Here are 6 point defects in crystals that contain zirconium with their density of states near the Fermi level and substitution energy. Every value was computed with PBEsol, and the runs were done in SIESTA 5.4.2.

| crystal | crystal structure | defect | DOS within 0.4 eV of the Fermi level (states/eV per atom) | substitution energy (eV) |
|---|---|---|---|---|
| Zr3Ag | P4/mmm | Cd-doped, −1% biaxial strain in the (001) plane, cell of 32 atoms | 1.175 | -0.556 |
| ZrTiSi4 | Amm2 | Sb-doped, cell of 30 atoms | 0.318 | 1.325 |
| Zr5HfN6 | P2/m | O-doped, cell of 24 atoms | 0.314 | -0.955 |
| ZrHfN2 | P4/mmm | F-doped, cell of 32 atoms | 0.308 | 0.984 |
| ZrN | rock salt | Nb-doped, cell of 32 atoms | 0.303 | 1.571 |
| ZrHf7CN7 | Cm | Cl-doped, cell of 32 atoms | 0.247 | 4.132 |

Sorting the table by substitution energy shows that the density of states near the Fermi level mostly goes the other way, so a higher substitution energy tends to go with a lower density of states near the Fermi level. An exception to this trend shows up with Cd-doped Zr3Ag and O-doped Zr5HfN6. Although Cd-doped Zr3Ag has the higher substitution energy of the two (-0.556 eV against -0.955 eV), its density of states near the Fermi level is higher, at 1.175 states/eV per atom against 0.314 states/eV per atom. The highest density of states near the Fermi level belongs to Cd-doped Zr3Ag and the lowest density of states near the Fermi level to Cl-doped ZrHf7CN7, with 1.175 states/eV per atom and 0.247 states/eV per atom respectively. Each defect is neutral, and any atom added or removed is exchanged with its pure element.